# Crystals that contain sulfur: calculated lattice thermal conductivity at 300 K and mean nearest-neighbour distance

Below we give the lattice thermal conductivity at 300 K and mean nearest-neighbour distance for 7 crystals that contain sulfur, as calculated with rev-vdW-DF2 in VASP 6.6.1. Unlike the other columns, the mean atomic mass is not a calculated result. It follows from the formula alone.

| crystal | structure | mean atomic mass (u) | lattice thermal conductivity at 300 K (W/(m K)) | mean nearest-neighbour distance (Å) |
|---|---|---|---|---|
| Zr2HfS6 | P-31m | 61 | 7.7 | 2.548 |
| Ga2SeS | R3m | 63 | 15.3 | 2.417 |
| MoSeS | P6_3mc | 69 | 39.8 | 2.455 |
| ZrHf2S6 | P-31m | 71 | 8.4 | 2.545 |
| WS2 | P6_3/mmc | 83 | 125.3 | 2.416 |
| In2SeS | R3m | 85 | 7.5 | 2.609 |
| PtSnSe2S2 | Cm | 89 | 15.5 | 2.491 |

The lattice thermal conductivity at 300 K ranges from 7.5 W/(m K) for In2SeS to 125.3 W/(m K) for WS2. The lattice thermal conductivity at 300 K and the mean nearest-neighbour distance run in opposite directions: where the lattice thermal conductivity at 300 K is higher, the mean nearest-neighbour distance is usually smaller. One exception is MoSeS: its lattice thermal conductivity at 300 K is higher than that of Ga2SeS (39.8 W/(m K) against 15.3 W/(m K)), yet its mean nearest-neighbour distance is larger (2.455 Å against 2.417 Å).